This table holds calculated maximum instantaneous d-shell moment and maximum lasting d-shell moment of 6 crystals of space group P-31m that contain nickel. Method: PBEsol+DMFT, program: w2dynamics 1.1.5 on the bands of Quantum ESPRESSO 7.5. All geometries come from an earlier relaxation with r2SCAN. DMFT describes the paramagnet at 600 K. Mean atomic masses come from the formulas, not from the calculations.

| crystal | max. instantaneous moment of a d shell (μB) | mean atomic mass (u) | max. lasting moment of a d shell (μB) |
|---|---|---|---|
| Co7Ni2 | 1.7 | 59 | 0.97 |
| FeCo8Ni3 | 2.4 | 59 | 1.75 |
| SrNi2O6 | 1.3 | 33 | 0.13 |
| Fe7Ni2 | 2.5 | 56 | 2.07 |
| Ni2Rh7 | 1.3 | 93 | 0.24 |
| Ni2Ir7 | 1.1 | 163 | 0.15 |

Maximum lasting d-shell moment ranges from 0.13 μB for SrNi2O6 to 2.07 μB for Fe7Ni2. The maximum lasting d-shell moment and the maximum instantaneous d-shell moment tend to rise together: a larger maximum lasting d-shell moment mostly comes with a larger maximum instantaneous d-shell moment. Ni2Ir7 does not fit this trend. Its maximum lasting d-shell moment is larger than that of SrNi2O6 (0.15 μB against 0.13 μB), yet its maximum instantaneous d-shell moment is smaller (1.1 μB against 1.3 μB).